We collect here the transverse speed of sound and mean nearest-neighbour distance of 9 crystals that contain tin. MACE-MPA-0+D3(BJ) calculations in MACE provide every value.

| crystal | structure | transverse speed of sound (km/s) | mean nearest-neighbour distance (Å) |
|---|---|---|---|
| Sn2SeS3 | R-3m | 2.4 | 2.60 |
| Ba2ZrSnO6 | P4/mmm | 3.6 | 2.26 |
| Na4Zn2GeSnO8 | P-1 | 3.5 | 2.10 |
| Zr2HfSnO8 | C222 | 2.3 | 2.08 |
| SiSn3C4 | P-43m | 3.3 | 2.02 |
| Mg4TiSnO8 | P2/m | 4.6 | 2.01 |
| HfSiGeSnO8 | Pm | 4.1 | 1.91 |
| SiGeSn2O8 | Cmmm | 4.4 | 1.87 |
| Si2GeSnO8 | Pmmm | 5.0 | 1.85 |

The mean nearest-neighbour distance ranges from 1.85 Å for Si2GeSnO8 to 2.60 Å for Sn2SeS3. As a rule, the crystals with the larger mean nearest-neighbour distance show the lower transverse speed of sound. Ba2ZrSnO6 and Zr2HfSnO8 run against this trend: Ba2ZrSnO6 has the larger mean nearest-neighbour distance (2.26 Å against 2.08 Å), yet its transverse speed of sound is higher, 3.6 km/s against 2.3 km/s. The mean nearest-neighbour distance hardly separates Na4Zn2GeSnO8 from Zr2HfSnO8, at 2.10 Å and 2.08 Å, while the transverse speed of sound does, at 3.5 km/s and 2.3 km/s.